Lattice parameter b, density, lattice parameter c and volume per atom across crystals of space group Pmmm

The lattice parameter b, density, lattice parameter c and volume per atom below are computed values. We got them with SCAN in GPAW 26.7.0, for 6 crystals of space group Pmmm.

| crystal | b (Å) | density (g/cm³) | c (Å) | volume per atom (Å³) |
|---|---|---|---|---|
| TaVW2 | 4.43 | 16.12 | 4.4288 | 15.436 |
| TaW2Mo | 4.47 | 16.75 | 4.5069 | 15.977 |
| TiTaW2 | 4.41 | 15.41 | 4.5855 | 16.065 |
| TiAl3 | 3.94 | 3.33 | 5.4941 | 16.059 |
| Al3Ni | 3.55 | 4.22 | 5.6349 | 13.748 |
| Al3Ag | 4.02 | 4.82 | 5.7343 | 16.269 |

Put the lattice parameter b next to the density. Mostly, when one goes up, so does the other. The trend isn't perfect. Compare TiAl3 with Al3Ni. Lattice parameter b: 3.94 Å and 3.55 Å. Density: 3.33 g/cm³ and 4.22 g/cm³. So TiAl3 has the larger lattice parameter b, but its density is lower. Mean lattice parameter b: 4.44 Å for the 3 crystals that contain tantalum, 3.84 Å for the others.